# A table of crystals of space group R3m that contain nitrogen with their shear modulus, bulk modulus, elastic constant C33 and volume per atom

We list below the shear modulus, bulk modulus, elastic constant C33 and volume per atom of 18 crystals of space group R3m that contain nitrogen. None of these numbers is measured: all come from PET-OMat-S calculations run in UPET.

```
crystal	shear modulus (GPa)	bulk modulus (GPa)	C33 (GPa)	volume per atom (Å³)
VInAsN	9	40.4	83	18.052
Cu4SeC4S3N4	18	46.6	203	18.142
In4AsP2N	29	61.3	128	24.475
InBSbN	43	82.9	182	17.741
Y4GaN5	32	110.8	201	17.126
ScGaIn3N5	55	128.1	247	14.963
GaBAsN	93	129.3	340	13.143
Ga3In2N5	77	140.2	312	13.465
AlB4P4N	135	154.6	380	11.711
Zr3CN	88	162.1	308	15.162
YSc3InN5	113	178.1	349	12.453
Y3Sc2Al2N7	101	178.1	388	11.986
Hf6TaC4N3	163	249.8	445	12.026
HfTi4CN4	159	252.6	447	10.191
HfTi4C2N3	163	253.3	457	10.327
ZrTi3MoN5	126	268.7	397	10.190
TiNb3C2N2	143	274.7	458	10.971
Nb4WCN4	97	293.0	388	11.042
```

The volume per atom ranges from 10.190 Å³ for ZrTi3MoN5 up to 24.475 Å³ for In4AsP2N. If we compare two crystals, the one with the larger volume per atom will in most cases have the lower elastic constant C33. TiNb3C2N2 and ZrTi3MoN5 go against this. Although TiNb3C2N2 has the larger volume per atom of the two (10.971 Å³ and 10.190 Å³), its elastic constant C33 of 458 GPa is higher than the 397 GPa of ZrTi3MoN5. Likewise, Hf6TaC4N3 has a larger volume per atom than Nb4WCN4 (12.026 Å³ and 11.042 Å³), while its elastic constant C33 is higher: 445 GPa for Hf6TaC4N3 and 388 GPa for Nb4WCN4. Of the crystals in the table, 3 contain arsenic. Their mean volume per atom is 18.557 Å³, while that of the others is 13.166 Å³.